# Electron affinity, mean nearest-neighbour distance, minimum direct gap and surface energy for a set of films with (001) faces

The table below lists the electron affinity, mean nearest-neighbour distance, minimum direct gap and surface energy of 6 films with (001) faces, all calculated with PBE+D3(BJ) in CP2K.

| crystal | crystal structure | film | electron affinity (eV) | mean nearest-neighbour distance (Å) | minimum direct gap (eV) | surface energy (J/m²) |
|---|---|---|---|---|---|---|
| MgO(001) | rock salt | 4.2 Å | 1.888 | 2.12 | 3.44 | 1.391 |
| SrCuO2(001) | Cmcm | 3.9 Å | 3.771 | 2.00 | 0.55 | 1.073 |
| AlInO3(001) | C2/m | 11.7 Å | 5.639 | 1.84 | 0.92 | 1.676 |
| TeO2(001) | P4_32_12 | 5.6 Å | 5.242 | 1.96 | 1.01 | 1.044 |
| SrS(001) | rock salt | 17.9 Å | 1.719 | 2.99 | 2.83 | 0.595 |
| CsGaS2(001) | C2/c | 8.3 Å | 2.682 | 2.55 | 2.56 | 0.507 |

Of the crystals in the table, SrS(001) has the largest mean nearest-neighbour distance, at 2.99 Å, and AlInO3(001) has the smallest, at 1.84 Å. Broadly speaking, where the mean nearest-neighbour distance is larger, the electron affinity is smaller. Compared with MgO(001), CsGaS2(001) has the larger mean nearest-neighbour distance (2.55 Å against 2.12 Å), yet its electron affinity of 2.682 eV is larger than the 1.888 eV of MgO(001).